Minimum optical phonon frequency and volume per atom of crystals that contain tellurium

Given below are minimum optical phonon frequency and volume per atom of 9 crystals that contain tellurium, as calculated with PBE+D3(BJ) using VASP. The mean atomic mass column is fixed by composition and is not a result of the calculations.

| crystal | structure | mean atomic mass (u) | min. optical phonon at Γ (cm⁻¹) | volume per atom (Å³) |
|---|---|---|---|---|
| ZrTe2O8 | P-3m1 | 43.13 | −45.6 | 17.23 |
| WTeSe | P6_3mc | 130.14 | 27.8 | 21.92 |
| WTeSe | R3m | 130.14 | 140.8 | 22.07 |
| IrTe2 | CdI2 type | 149.14 | 122.9 | 23.70 |
| Sb4Te3Se2S | Cm | 105.98 | 35.5 | 28.32 |
| Sb4Te3Se3 | Pmn2_1 | 110.68 | 14.8 | 28.83 |
| SnSb2Te2Se2 | R3m | 110.77 | 36.6 | 28.85 |
| Te5Se | C2 | 119.50 | 47.0 | 30.76 |
| AgInTe2 | P-4m2 | 119.47 | 25.6 | 33.44 |

At 140.8 cm⁻¹, the minimum optical phonon frequency of WTeSe (R3m) is the highest in the table. The lowest is that of ZrTe2O8, at −45.6 cm⁻¹. A tendency is seen: as the minimum optical phonon frequency rises, the mean atomic mass mostly rises with it. The trend is not followed by Sb4Te3Se2S and AgInTe2. The minimum optical phonon frequency of Sb4Te3Se2S is higher (35.5 cm⁻¹, against 25.6 cm⁻¹ for AgInTe2), while the mean atomic mass of Sb4Te3Se2S, at 105.98 u, is lower than the 119.47 u of AgInTe2.

Any frequency given as negative is imaginary. The presence of such a mode indicates that the structure is unstable in this form.